Calculated band gap, ionisation energy and electron affinity for films that contain phosphorus

The data cover 10 films that contain phosphorus. For each one the table gives the band gap, ionisation energy and electron affinity. We calculated them with PBE, using GPAW with local orbitals. Structure relaxation was done with PBEsol prior to the calculations listed here.

```json
[
  {"crystal": "Al2GaAsP2(010)", "crystal structure": "Imm2", "film": "5.9 Å", "band gap (eV)": 0.28, "ionisation energy (eV)": 5.164, "electron affinity (eV)": 4.888},
  {"crystal": "Ga3As2P(100)", "crystal structure": "Imm2", "film": "5.9 Å", "band gap (eV)": 0.28, "ionisation energy (eV)": 5.049, "electron affinity (eV)": 4.769},
  {"crystal": "Al2GaP3(11-20)", "crystal structure": "P3m1", "film": "5.8 Å", "band gap (eV)": 0.41, "ionisation energy (eV)": 5.467, "electron affinity (eV)": 5.054},
  {"crystal": "Ga2SbP(10-10)", "crystal structure": "–", "film": "8 Å, P at the surface", "band gap (eV)": 0.69, "ionisation energy (eV)": 5.223, "electron affinity (eV)": 4.530},
  {"crystal": "In2SbP(11-20)", "crystal structure": "P3m1", "film": "6.6 Å", "band gap (eV)": 0.69, "ionisation energy (eV)": 4.887, "electron affinity (eV)": 4.192},
  {"crystal": "Al4GaP5(100)", "crystal structure": "I-4", "film": "13.0 Å", "band gap (eV)": 0.85, "ionisation energy (eV)": 5.458, "electron affinity (eV)": 4.607},
  {"crystal": "CdGeAsP(11-20)", "crystal structure": "R3m", "film": "4.1 Å", "band gap (eV)": 1.17, "ionisation energy (eV)": 5.363, "electron affinity (eV)": 4.193},
  {"crystal": "Ga2AsP(11-20)", "crystal structure": "R3m", "film": "3.9 Å", "band gap (eV)": 1.76, "ionisation energy (eV)": 5.277, "electron affinity (eV)": 3.512},
  {"crystal": "Al3Ga2As2P3(010)", "crystal structure": "Cm", "film": "3.9 Å", "band gap (eV)": 2.00, "ionisation energy (eV)": 5.555, "electron affinity (eV)": 3.559},
  {"crystal": "Al2GaInP4(010)", "crystal structure": "Cm", "film": "3.9 Å", "band gap (eV)": 2.08, "ionisation energy (eV)": 5.663, "electron affinity (eV)": 3.580}
]
```

In most cases, the electron affinity is smaller where the band gap is larger. This is a tendency, not a rule. Compare Al2GaInP4(010) and Ga2AsP(11-20). Al2GaInP4(010) has the larger band gap, 2.08 eV against 1.76 eV. But its electron affinity is larger, 3.580 eV against 3.512 eV.